Ran 7 crystals that contain gallium in Quantum ESPRESSO 7.5 with LDA+U. The table lists the resulting band gaps. Geometry came from an earlier relaxation with PBEsol, not with the method used here. Mean atomic mass was taken from the chemical formula. No calculation involved.

| crystal | band gap (eV) | mean atomic mass (u) |
|---|---|---|
| GaInCu2O4 (P-3m1) | 0.88 | 47 |
| ZnBeGaCuS4 (I-4) | 2.24 | 42 |
| ScGaCu2O4 (C2/m) | 1.83 | 38 |
| ScGaCu2O4 (P-3m1) | 1.56 | 38 |
| Zn2GaPN4 (I-4) | 2.64 | 36 |
| Be2GaCuS4 (I-42m) | 2.34 | 35 |
| Na2GaCoO4 (C2/m) | 2.40 | 30 |

Most crystals here follow one pattern. The higher the mean atomic mass, the smaller the band gap. A few break it. One case that does not fit: ZnBeGaCuS4 against ScGaCu2O4 (P-3m1). The mean atomic mass of ZnBeGaCuS4 is higher (42 u against 38 u). Its band gap is larger (2.24 eV against 1.56 eV).